The band gaps shown here were calculated for 13 crystals of three elements with GPAW 26.7.0 at the HSE06@PBE level. Structure relaxation had been done beforehand with rVV10. Unlike the other values, the mean atomic mass comes directly from the formula.

| crystal | mean atomic mass (u) | band gap (eV) |
|---|---|---|
| Y2Ge2O5 (P-3m1) | 44.79 | 1.55 |
| Li2ReCl6 (R-3) | 45.87 | 2.66 |
| WMoO6 (Pm) | 46.97 | 3.05 |
| ZnSn3O4 (P4mm) | 60.69 | 1.88 |
| Ge2SeS (Amm2) | 64.07 | 1.16 |
| Ag2ReCl6 (R-3) | 68.29 | 2.38 |
| ZnPbS2 (P-6m2) | 84.17 | 1.04 |
| Sn2SeS (Pmn2_1) | 87.11 | 1.17 |
| WMoSe4 (Pmma) | 99.28 | 1.30 |
| Y2Ge2Te5 (P-3m1) | 106.79 | 1.40 |
| W2TeSe3 (P-3m1) | 122.03 | 1.09 |
| WTeSe (P-3m1) | 130.14 | 1.07 |
| ZnPbTe2 (P6_3mc) | 131.94 | 0.95 |

The largest band gap belongs to WMoO6 with 3.05 eV, the smallest band gap to ZnPbTe2 with 0.95 eV. A larger band gap tends to come with a lower mean atomic mass. Y2Ge2Te5 and Ge2SeS go against this. Y2Ge2Te5 has the larger band gap (1.40 eV against 1.16 eV), yet its mean atomic mass, 106.79 u, is higher than that of Ge2SeS, 64.07 u. Splitting the table by whether the crystals contain oxygen gives a mean band gap of 2.16 eV for those 3 and 1.42 eV for the others.